Density and lattice parameter a of crystals of space group Aem2

For 14 crystals of space group Aem2 we calculated the density and lattice parameter a with r2SCAN, using GPAW, and collected the results in the table below. Keep in mind that the mean atomic mass is fixed by the formula alone and is not a calculated result.

```
crystal       density (g/cm³)  a (Å)  mean atomic mass (u)
Cu2ZnSnS4                 4.5  7.689                 54.93
In2CdS4                   4.3  8.085                 67.18
Mo2Si3Ge                  7.0  9.154                 58.13
ZnCu2GeTe4                5.9  8.510                 96.94
CdCu2SnTeSe3              5.8  8.437                 90.34
Al2CuAgTe4                5.2  8.706                 91.97
GaIn                      6.4  9.692                 92.27
GaCuSiSe4                 4.8  7.953                 68.18
GaCuHg2S4                 6.2  8.097                 82.84
ZnCu2PbTe4                6.4  8.854                113.76
CdGeAs2                   5.5  8.414                 83.72
GaInAs2                   5.4  8.346                 83.60
W2Si3Ge                  10.5  9.179                 87.43
ZnIn2Se4                  5.3  8.117                 87.27
```

As a rule, the lattice parameter a is larger where the density is higher. This is a tendency, not a strict law. Compare GaCuHg2S4 with Al2CuAgTe4. Although GaCuHg2S4 has the higher density (6.2 g/cm³, against 5.2 g/cm³), its lattice parameter a of 8.097 Å is smaller than the 8.706 Å of Al2CuAgTe4.

The lattice parameter a ranges from 7.689 Å for Cu2ZnSnS4 to 9.692 Å for GaIn. Averaging the lattice parameter a over the 3 crystals that contain sulfur gives 7.957 Å. The same average over the other crystals gives 8.669 Å.

Not every crystal here is known to be makeable. These calculations cannot show that, and some of the entries exist only on paper.